**Comparing band gaps across crystals of space group Fm-3m**

To get a feel for how such data can be read, we start from a table of 13 crystals of space group Fm-3m. Their band gaps were calculated with HSE06@PBE in GPAW 26.7.0. The structures used here were not relaxed with the same method but had been relaxed beforehand with PBE. The values of mean atomic mass are not outcomes of the calculations but follow from the formula of each crystal. We should add that calculations alone do not show whether all of these crystals can be made. Several of them are so far purely theoretical.

<table>
<tr><th>crystal</th><th>mean atomic mass (u)</th><th>band gap (eV)</th></tr>
<tr><td>SbF3</td><td>44.69</td><td>5.291</td></tr>
<tr><td>Cs2LiInBr6</td><td>86.70</td><td>2.617</td></tr>
<tr><td>YF3</td><td>36.48</td><td>8.252</td></tr>
<tr><td>Cs2TlBiBr6</td><td>115.86</td><td>2.246</td></tr>
<tr><td>Ba3WS6</td><td>78.82</td><td>0.974</td></tr>
<tr><td>Rb2SeBr6</td><td>81.04</td><td>2.629</td></tr>
<tr><td>Cs2TlBiCl6</td><td>89.19</td><td>2.821</td></tr>
<tr><td>K2HfCl6</td><td>52.15</td><td>5.649</td></tr>
<tr><td>Cs2PbCl6</td><td>76.19</td><td>2.546</td></tr>
<tr><td>KNaZn2F6</td><td>30.68</td><td>5.875</td></tr>
<tr><td>Ba2BiSbO6</td><td>70.14</td><td>2.619</td></tr>
<tr><td>Ba2LaNbO6</td><td>60.25</td><td>4.874</td></tr>
<tr><td>Cs2TlBiI6</td><td>144.06</td><td>1.778</td></tr>
</table>

As a rule of thumb for this table, a higher mean atomic mass mostly comes with a smaller band gap, even if not every pair of crystals follows it. We should not expect the rule to hold for every pair. For Cs2TlBiCl6 and Cs2PbCl6, the mean atomic mass values are 89.19 u and 76.19 u, so Cs2TlBiCl6 has the higher one, but the band gap values are 2.821 eV and 2.546 eV, and the band gap of Cs2TlBiCl6 is larger. We see the same kind of exception when we compare Cs2LiInBr6 with Ba3WS6. The mean atomic mass of Cs2LiInBr6 is higher, 86.70 u rather than 78.82 u, but its band gap is larger, with 2.617 eV for Cs2LiInBr6 and 0.974 eV for Ba3WS6. If we separate the crystals that contain fluorine from the others, we find a mean band gap of 6.473 eV for these 3 and 2.875 eV for the remaining ones. Reading down the column, we find that the band gap is largest for YF3, at 8.252 eV, and smallest for Ba3WS6, at 0.974 eV.